Table of density of states near the Fermi level and maximum atomic spin moment for crystals that contain cobalt

This table contains calculated values of density of states near the Fermi level and maximum atomic spin moment for 9 crystals that contain cobalt. The calculations used LDA and were carried out in VASP. Mean atomic mass is listed for reference. It is determined by the formula and not by the calculations. Calculations of this kind do not show whether all of these crystals can be made. Some of them exist only on paper.

| crystal | DOS within 0.2 eV of the Fermi level (states/eV per atom) | max. spin moment of an atom (μB) | mean atomic mass (u) |
|---|---|---|---|
| FeCo (P2/c) | 1.34 | 2.31 | 57 |
| SrCoSO2 (P4/mmm) | 0.77 | 1.60 | 42 |
| Fe3CoB2 (Fmm2) | 0.85 | 1.59 | 41 |
| Co3Rh (P2_1/m) | 1.33 | 1.51 | 70 |
| CoCu3 (P4/mmm) | 0.78 | 1.47 | 62 |
| La2CoAuSb4 (P-4m2) | 0.72 | 1.27 | 128 |
| Co2RuSi (Heusler) | 1.63 | 1.09 | 62 |
| TaCo6W (P4/mmm) | 0.93 | 0.00 | 90 |
| CoPdRu2Si2 (P-6m2) | 1.02 | 0.00 | 71 |

Maximum atomic spin moment and mean atomic mass tend to move in opposite directions in this table. FeCo and Fe3CoB2 deviate from this tendency. FeCo has the larger maximum atomic spin moment of the two (2.31 μB against 1.59 μB), yet its mean atomic mass is higher than that of Fe3CoB2 (57 u against 41 u).